### Table of band gap, formation energy, effective electron mass and density for crystals that contain oxygen

Calculations with r2SCAN in VASP 6.6.1 gave the band gap, formation energy, effective electron mass and density of 13 crystals that contain oxygen, which are collected in this table.

```
crystal     structure  band gap (eV)  formation energy (eV/atom)  electron mass (mₑ)  density (g/cm³)
ZrSi2GeO8          P3            5.3                      -2.790               0.642              2.6
Mg4ZnO5        I4/mmm            3.5                      -2.745               0.381              4.3
Sr2ZrSnO6      P4/mmm            3.4                      -3.048               0.334              5.8
ZnGeO3            R-3            3.1                      -1.794               0.254              6.2
Mg4ZnCdO6          Cm            2.4                      -2.405               0.329              4.1
CaZn3O4         I-42m            1.9                      -1.980               0.285              4.8
RbZnCO3F        P-6m2            1.7                      -1.803               0.409              4.1
GaIn3Cd2O8       R-3m            1.6                      -1.746               0.198              6.8
Mg2Zn5CdO8         P1            1.5                      -1.906               0.238              5.2
WSnO5          Pmn2_1            1.1                      -1.960               0.725              6.5
Zr7P4O8           P-1            0.8                      -2.610               1.148              4.8
ZnPt3O6          Cmmm            0.5                      -0.871               1.629             11.0
SiGePb2O8         I-4            0.2                      -1.624               0.133              8.1
```

Of the crystals in the table, ZnPt3O6 had the highest density, at 11.0 g/cm³, and ZrSi2GeO8 the lowest, at 2.6 g/cm³. The density tended to follow the formation energy. Crystals whose formation energy was higher generally showed a higher density. The tendency did not hold for RbZnCO3F and Sr2ZrSnO6. RbZnCO3F had a formation energy of -1.803 eV/atom and a density of 4.1 g/cm³, while Sr2ZrSnO6 had -3.048 eV/atom and 5.8 g/cm³, so the higher formation energy came with the lower density.